## Worked example: the bulk modulus, mean nearest-neighbour distance and shear modulus of crystals that contain zirconium

For 14 crystals that contain zirconium, the bulk modulus, mean nearest-neighbour distance and shear modulus were computed with PET-MAD-S 1.6. The program used was UPET. The table summarises the results. The mean atomic mass is included for comparison. It is fixed by the formula and is not a computed result.

| crystal | bulk modulus (GPa) | mean atomic mass (u) | mean nearest-neighbour distance (Å) | shear modulus (GPa) |
|---|---|---|---|---|
| Zr3GeSnC3 (R3m) | 95 | 63 | 2.2286 | 41 |
| ZrHfSiGe (Pmn2_1) | 128 | 93 | 2.6204 | 76 |
| ZrMoN2 (C2/m) | 247 | 54 | 2.1923 | 143 |
| ZrSn2N4 (Pm) | 100 | 55 | 2.0432 | 25 |
| ZrHf2TiN4 (Pmm2) | 220 | 69 | 2.2174 | 134 |
| Zr2HfCN2 (Immm) | 205 | 67 | 2.2845 | 152 |
| Zr2Nb2Si3Ge (Pm) | 152 | 66 | 2.5538 | 90 |
| ZrTaW2Si8 (C222) | 167 | 72 | 2.5633 | 127 |
| ZrTa5Au2 (P-4m2) | 156 | 174 | 2.6956 | 54 |
| Ca2ZrHfTe6 (P2_1/c) | 44 | 112 | 2.9344 | 22 |
| ZrNbSi4 (Amm2) | 140 | 49 | 2.5394 | 86 |
| ZrZnCu2Se3S (P1) | 67 | 69 | 2.3568 | 17 |
| ZrHf2TiN4 (I-4m2) | 226 | 69 | 2.2262 | 135 |
| ZrHf4N5 (I4/mmm) | 225 | 88 | 2.2522 | 132 |

Of the crystals in the table, Zr2HfCN2 has the highest shear modulus, 152 GPa, and ZrZnCu2Se3S has the lowest, 17 GPa. Broadly speaking, the shear modulus increases with the bulk modulus in this set, so that a higher bulk modulus generally means a higher shear modulus. The tendency does not hold for every pair. Compare ZrTa5Au2 and ZrNbSi4: ZrTa5Au2 has the higher bulk modulus (156 GPa against 140 GPa), while its shear modulus is lower (54 GPa against 86 GPa). One more exception can be observed. Here ZrHf2TiN4 (I-4m2) shows a higher bulk modulus than Zr2HfCN2, with 226 GPa against 205 GPa, while the shear modulus of ZrHf2TiN4 (I-4m2) (135 GPa) is lower than that of Zr2HfCN2 (152 GPa). Of the crystals in the table, 6 contain nitrogen. Their mean shear modulus is 120 GPa, whereas the remaining crystals have a mean of 64 GPa.